The table below lists the elastic constant C12, basal-plane product of resistivity and mean free path and basal-plane Drude plasma energy of 11 crystals of two elements, as calculated with PBEsol in the unnamed plane-wave code.

\begin{tabular}{lrrr}
\hline
crystal & C12 (GPa) & basal-plane product of resistivity and mean free path (×10⁻¹⁶ Ω m²) & basal-plane Drude plasma energy (eV) \\
\hline
MoC (WC type) & 224.7 & 15.161 & 4.451 \\
InMo3 (P4/mmm) & 168.9 & 13.305 & 3.959 \\
Ta2Nb3 (R-3m) & 158.7 & 5.266 & 7.457 \\
Nb2Mo3 (I4/mmm) & 146.1 & 7.476 & 7.546 \\
YC2 (P6/mmm) & 145.7 & 5.775 & 8.117 \\
Cu2Mo (P6/mmm) & 142.9 & 9.284 & 4.441 \\
TiCu (P4/mmm) & 139.0 & 4.694 & 6.813 \\
TiNb3 (P4/mmm) & 131.1 & 4.292 & 7.398 \\
Ag3Pt (I4/mmm) & 130.2 & 11.647 & 6.482 \\
Ta2Ag (CdI2 type) & 128.2 & 14.951 & 4.418 \\
Al3Ag (I4/mmm) & 65.8 & 6.462 & 10.315 \\
\hline
\end{tabular}

No clear relation between the basal-plane product of resistivity and mean free path and the elastic constant C12 appears in this table. Of all the entries, MoC shows the highest elastic constant C12 (224.7 GPa) and Al3Ag the lowest (65.8 GPa).